Density of states near the Fermi level and Fermi velocity for a set of crystals of the CsCl type

The density of states near the Fermi level and Fermi velocity given here for 9 crystals of the CsCl type were calculated, with r2SCAN+rVV10 as the method and VASP 6.6.1 as the code. All structures were first relaxed with r2SCAN and then used as they were. The mean atomic mass is listed for reference and follows from the formula, not from any calculation.

```
crystal	mean atomic mass (u)	DOS within 0.2 eV of the Fermi level (states/eV per atom)	mean Fermi velocity (×10⁵ m/s)
SiSn	73.40	0.51	14.76
TiRu	74.47	0.23	6.96
CdAu	154.69	0.24	15.80
MgPt	109.69	0.47	7.05
WMo	139.90	0.48	6.60
TiFe	51.86	0.20	5.31
TiMo	71.91	1.72	4.27
AlRu	64.03	0.76	5.83
FeSi	41.97	0.32	1.71
```

- The Fermi velocity and the mean atomic mass broadly follow each other in this table: where one is higher, the other is mostly higher.
- An example that does not fit is SiSn, whose Fermi velocity (14.76 ×10⁵ m/s) is higher than that of WMo (6.60 ×10⁵ m/s), although its mean atomic mass (73.40 u) is lower than that of WMo (139.90 u).
- Of all entries, CdAu has the highest Fermi velocity (15.80 ×10⁵ m/s), while FeSi has the lowest (1.71 ×10⁵ m/s).